# Calculated mean nearest-neighbour distance, net spin moment per atom and formation energy of crystals that contain cobalt

To get a feel for how such data can be read, we start from a table of 15 crystals that contain cobalt. Their mean nearest-neighbour distance, net spin moment per atom and formation energy were calculated with PBEsol in VASP. The mean atomic mass in the table is not a result of the calculations. It follows directly from the chemical formula.

| crystal | structure | mean nearest-neighbour distance (Å) | mean atomic mass (u) | net moment per atom (μB) | formation energy (eV/atom) |
|---|---|---|---|---|---|
| TiCoBi2O6 | Fm-3m | 2.057 | 62 | 0.05 | -1.610 |
| Li3Co2NiO6 | C2/m | 1.932 | 24 | 0.08 | -1.517 |
| CoNiO3 | R-3 | 1.872 | 33 | 0.20 | -1.039 |
| CoNiAs2O6 | P4mm | 1.890 | 36 | 0.13 | -0.762 |
| Mn2CoNiP2 | Pmn2_1 | 2.219 | 48 | 0.85 | -0.678 |
| Mn3Co3AsP2 | P-6 | 2.274 | 53 | 1.01 | -0.563 |
| Al8Co3Ni2Cu3 | Pmm2 | 2.469 | 44 | 0.05 | -0.489 |
| ZnCoSeO | P3m1 | 2.064 | 55 | 0.70 | -0.401 |
| TaCo4W | F-43m | 2.459 | 100 | 0.12 | -0.136 |
| CrCoGe | P6_3/mmc | 2.390 | 61 | 0.72 | -0.126 |
| Co3Cu3Pt2 | P4mm | 2.518 | 95 | 0.71 | -0.043 |
| Fe2Co3Ni2Pt | Fmm2 | 2.478 | 75 | 1.44 | -0.026 |
| Co4Rh | I4/mmm | 2.450 | 68 | 1.42 | 0.067 |
| Co5Pd3 | C2/m | 2.507 | 77 | 1.22 | 0.094 |
| CdCo | WC type | 2.735 | 86 | 0.72 | 0.442 |

The formation energy and the net spin moment per atom generally go up together here: where the formation energy is higher, the net spin moment per atom is usually larger too. An exception can be found in Al8Co3Ni2Cu3 and CoNiO3. With -0.489 eV/atom, Al8Co3Ni2Cu3 has a higher formation energy than CoNiO3 with -1.039 eV/atom, yet its net spin moment per atom (0.05 μB) is smaller than the net spin moment per atom of CoNiO3 (0.20 μB). Likewise, TaCo4W and Mn2CoNiP2 do not follow the pattern. With -0.136 eV/atom, TaCo4W has the higher formation energy, compared with -0.678 eV/atom for Mn2CoNiP2, and yet the net spin moment per atom of TaCo4W, which is 0.12 μB, is smaller than that of Mn2CoNiP2, which is 0.85 μB. The mean net spin moment per atom is 0.23 μB for the 5 crystals that contain oxygen and 0.83 μB for the crystals that remain.